The table lists formation energy and band gap for 7 crystals of three elements, calculated with PBE+D3 in CP2K.

```
crystal          structure  formation energy (eV/atom)  band gap (eV)
MgTl2N2               R-3m                       0.237          0.000
GaIn2Sb3              Imm2                      −0.134          0.000
CsGeI3    cubic perovskite                      −1.157          0.370
CsSnI3    cubic perovskite                      −1.276          0.191
CsPbI3    cubic perovskite                      −1.352          1.086
CsPbCl3   cubic perovskite                      −1.724          2.028
RbNa3F4               Cmmm                      −2.717          5.587
```

Crystals with a higher formation energy mostly have a smaller band gap. An exception appears with CsGeI3 (formation energy −1.157 eV/atom, band gap 0.370 eV) and CsSnI3 (formation energy −1.276 eV/atom, band gap 0.191 eV): the crystal with the higher formation energy, CsGeI3, has the larger band gap. The formation energy drops steadily along CsGeI3 −1.157 eV/atom, CsSnI3 −1.276 eV/atom, CsPbI3 −1.352 eV/atom, where a single element is replaced by the next one down its group.